The gap between filled and empty levels and defect formation energy of 19 sulfur vacancies are listed in the table below. All values were calculated with PBEsol in GPAW.

| crystal | crystal structure | defect | gap between filled and empty levels (eV) | defect formation energy (eV) |
|---|---|---|---|---|
| Sn4Se3S5 | Cm | S vacancy (site 1 of 4), cell of 23 atoms | 0.000 | 1.60 |
| Ge5Te3S2 | Cm | S vacancy (site 1 of 2), cell of 29 atoms | 0.000 | 2.27 |
| NbCo2SbS2 | Pmn2_1 | S vacancy (next to 3 Co and 1 Nb), cell of 23 atoms | 0.259 | 2.77 |
| LiSbS2 | I4_1/amd | S vacancy, cell of 31 atoms | 0.309 | 1.58 |
| Zn6TeSeS4 | P3m1 | S vacancy (site 1 of 4), cell of 35 atoms | 0.335 | 3.88 |
| Pb2SeS | R-3m | S vacancy, cell of 27 atoms | 0.405 | 2.09 |
| Hg4TeS3 | P-43m | S vacancy, cell of 31 atoms | 0.510 | 1.05 |
| Mo3Te2S4 | – | S vacancy (site 3 of 4), sheet, cell of 26 atoms | 0.563 | 3.22 |
| Mo3Se2S4 | – | S vacancy (site 2 of 4), sheet, cell of 26 atoms | 1.019 | 2.95 |
| GaS | – | S vacancy, sheet, cell of 35 atoms | 1.108 | 2.81 |
| Mg3Zn3CdHg5S12 | P31m | S vacancy (site 4 of 6), cell of 23 atoms | 1.220 | 1.70 |
| CdHgS2 | Cm | S vacancy (next to 1 Cd and 3 Hg), −2.4% biaxial strain in the (10-10) plane, cell of 31 atoms | 1.224 | 1.42 |
| WMoS4 | – | S vacancy (next to 1 Mo and 2 W), sheet, cell of 35 atoms | 1.238 | 3.03 |
| AlGaAg2S4 | I-4 | S vacancy, cell of 31 atoms | 1.320 | 2.39 |
| Zn3CdS4 | P3m1 | S vacancy (site 1 of 4), cell of 31 atoms | 1.393 | 3.85 |
| ZnHgS2 | Cm | S vacancy (next to 3 Hg and 1 Zn), +0.5% biaxial strain in the (10-10) plane, cell of 31 atoms | 1.484 | 0.84 |
| MgZn2SeS2 | P3m1 | S vacancy (next to 4 Zn), cell of 23 atoms | 1.522 | 3.71 |
| Zn5Se2S3 | R3m | S vacancy (site 1 of 3), cell of 29 atoms | 1.549 | 3.68 |
| GeS2 | I-42d | S vacancy, cell of 29 atoms | 1.773 | 0.80 |

The highest defect formation energy in the table is found for the S vacancy in Zn6TeSeS4 (3.88 eV), and the lowest defect formation energy for the S vacancy in GeS2 (0.80 eV). No clear relation between defect formation energy and gap between filled and empty levels is apparent in this table. The gap between filled and empty levels of the S vacancy in Zn6TeSeS4 is 0.335 eV, that of the S vacancy in Zn3CdS4 is 1.393 eV, although their defect formation energies are close, at 3.88 eV and 3.85 eV.

Neutral defects are assumed throughout, and atoms added or removed are taken from or given to the pure elements.